For 9 crystals that contain tellurium, densities of states near the Fermi level were calculated with rSCAN, using VASP. The results are tabulated below. All structures were relaxed with r2SCAN+rVV10 before these calculations. Mean atomic mass follows directly from composition and needs no calculation.

| crystal | structure | mean atomic mass (u) | DOS within 0.2 eV of the Fermi level (states/eV per atom) |
|---|---|---|---|
| Te2C | CdI2 type | 89 | 0.598 |
| Cd4Te2SeS | Pm | 102 | 0.164 |
| HfMoTeSe3 | P3m1 | 106 | 0.285 |
| PdMoTe4 | P2/m | 119 | 0.695 |
| MoSnTe4 | P2/m | 121 | 0.606 |
| MoSnTe4 | P3m1 | 121 | 0.555 |
| CdSnTe2 | P-6m2 | 122 | 0.239 |
| PtMoTe4 | P2/m | 134 | 0.606 |
| PtWTe4 | P2/m | 148 | 0.537 |

Of all entries, PdMoTe4 shows the highest density of states near the Fermi level (0.695 states/eV per atom) and Cd4Te2SeS the lowest (0.164 states/eV per atom). Within these crystals, mean atomic mass says little about density of states near the Fermi level.